# Results for films with (100) faces: band gap and ionisation energy

Calculated band gap and ionisation energy for 7 films with (100) faces are tabulated here. Method: r2SCAN, program: unnamed code.

```json
[
  {"crystal": "WO3(100)", "crystal structure": "P4/ncc", "film": "5.2 Å", "band gap (eV)": 3.23, "ionisation energy (eV)": 8.70},
  {"crystal": "BaLi2GeS4(100)", "crystal structure": "I-42m", "film": "6.7 Å", "band gap (eV)": 3.14, "ionisation energy (eV)": 6.39},
  {"crystal": "Mg2SnO4(100)", "crystal structure": "Pbam", "film": "13.0 Å", "band gap (eV)": 2.32, "ionisation energy (eV)": 6.77},
  {"crystal": "Na4MgTe2Cl2(100)", "crystal structure": "I4/mmm", "film": "8.8 Å", "band gap (eV)": 1.99, "ionisation energy (eV)": 4.55},
  {"crystal": "Sc2GaN3(100)", "crystal structure": "Cmc2_1", "film": "16.1 Å", "band gap (eV)": 1.38, "ionisation energy (eV)": 3.05},
  {"crystal": "Ag2HgGeSe4(100)", "crystal structure": "I-42m", "film": "14.7 Å", "band gap (eV)": 0.68, "ionisation energy (eV)": 6.06},
  {"crystal": "Cu2GeTeS2(100)", "crystal structure": "Imm2", "film": "7.8 Å", "band gap (eV)": 0.53, "ionisation energy (eV)": 5.11}
]
```

The band gap spans 0.53 eV (Cu2GeTeS2(100)) to 3.23 eV (WO3(100)). In most cases a larger band gap comes with a higher ionisation energy. Na4MgTe2Cl2(100) and Ag2HgGeSe4(100) run against this: Na4MgTe2Cl2(100) has the larger band gap (1.99 eV against 0.68 eV), yet its ionisation energy is lower, 4.55 eV against 6.06 eV.